## Crystals of space group Amm2 and their density of states near the Fermi level, Fermi velocity and formation energy

The table contains 9 crystals of space group Amm2. For each crystal it shows the density of states near the Fermi level, Fermi velocity and formation energy, calculated with r2SCAN in GPAW.

<table>
<tr><th>crystal</th><th>DOS within 0.2 eV of the Fermi level (states/eV per atom)</th><th>mean Fermi velocity (×10⁵ m/s)</th><th>formation energy (eV/atom)</th></tr>
<tr><td>ZrNbFe2</td><td>1.02</td><td>2.45</td><td>0.26</td></tr>
<tr><td>VCrB2</td><td>0.52</td><td>3.64</td><td>−0.65</td></tr>
<tr><td>YNiC2</td><td>0.28</td><td>3.96</td><td>−0.50</td></tr>
<tr><td>VWB2</td><td>0.42</td><td>4.87</td><td>−0.69</td></tr>
<tr><td>YNbCoAu</td><td>0.46</td><td>3.88</td><td>−0.14</td></tr>
<tr><td>ZrNbAu2</td><td>1.06</td><td>2.89</td><td>−0.24</td></tr>
<tr><td>ZrNbCu2</td><td>0.85</td><td>2.10</td><td>0.03</td></tr>
<tr><td>VMoB2</td><td>0.44</td><td>4.61</td><td>−0.72</td></tr>
<tr><td>ZrNbPt2</td><td>0.54</td><td>3.95</td><td>−0.82</td></tr>
</table>

The Fermi velocity is highest for VWB2, at 4.87 ×10⁵ m/s, and lowest for ZrNbCu2, at 2.10 ×10⁵ m/s. Crystals with a higher density of states near the Fermi level mostly have a lower Fermi velocity. This is a tendency, not a strict rule. Compare ZrNbAu2 and ZrNbCu2. ZrNbAu2 has the higher density of states near the Fermi level, 1.06 states/eV per atom against 0.85 states/eV per atom. Its Fermi velocity, however, is higher: 2.89 ×10⁵ m/s against 2.10 ×10⁵ m/s. The series VCrB2 3.64 ×10⁵ m/s, VMoB2 4.61 ×10⁵ m/s, VWB2 4.87 ×10⁵ m/s differs in one element only, which moves down a group of the periodic table. Along the series the Fermi velocity increases at every step. The 4 crystals that contain zirconium have a mean Fermi velocity of 2.85 ×10⁵ m/s. The mean for the other crystals is 4.19 ×10⁵ m/s.